# Calculated density of states near the Fermi level and work function for films that contain silicon

Listed below are 7 films that contain silicon together with their density of states near the Fermi level and work function. The values come from r2SCAN calculations performed in VASP. All calculations start from structures relaxed with PBEsol.

| crystal | crystal structure | film | DOS within 0.2 eV of the Fermi level (states/eV per atom) | work function (eV) |
|---|---|---|---|---|
| BaSi2(11-20) | P6/mmm | 8.2 Å | 0.278 | 3.14 |
| CaSi2(11-20) | R-3m | 3.8 Å | 0.441 | 3.65 |
| ZrHf3Ta2Si4(100) | – | 14 Å, Zr at the surface | 0.660 | 3.73 |
| NbWSi4(100) | C2/m | 8.0 Å | 0.547 | 4.35 |
| NbSiAs(100) | P4/nmm | 13.9 Å | 0.332 | 4.42 |
| TiSi2(001) | Cmcm | 7.1 Å | 0.417 | 4.50 |
| PdPtSi(100) | I-4m2 | 4.0 Å | 0.398 | 5.18 |

Comparing the work function with the density of states near the Fermi level across the table reveals no consistent pattern. Although their work functions are almost equal, at 4.35 eV and 4.42 eV, NbWSi4(100) and NbSiAs(100) differ markedly in density of states near the Fermi level: 0.547 states/eV per atom against 0.332 states/eV per atom.